For 9 crystals that contain phosphorus, the density and volume per atom given below were calculated with PBE using VASP. Mean atomic mass is fixed by the formula and needs no calculation.

```
crystal,density (g/cm³),volume per atom (Å³),mean atomic mass (u)
Ga2In2Sb3P (Pmm2),5.19,30.584,96
GaIn4As3P2 (R3m),4.99,27.156,82
AlSbP2 (R3m),3.27,26.760,53
Na6AsPSe8 (P-4),3.57,25.462,55
Ga8AsP7 (F-43m),4.16,21.178,53
KP2 (cubic Laves),2.73,20.487,34
NbP (P6_3/mmc),5.30,19.393,62
Al2GaBP4 (Pm),2.92,18.358,32
AgP3 (Cu3Au type),5.11,16.303,50
```

AgP3 has the smallest volume per atom (16.303 Å³), and Ga2In2Sb3P the largest (30.584 Å³). Crystals with a larger volume per atom generally have a higher mean atomic mass. Although the volume per atom of AlSbP2 is larger than that of NbP (26.760 Å³ against 19.393 Å³), its mean atomic mass is lower (53 u against 62 u). The volume per atom of GaIn4As3P2 (27.156 Å³) is close to that of AlSbP2 (26.760 Å³), while the mean atomic mass is 82 u and 53 u respectively.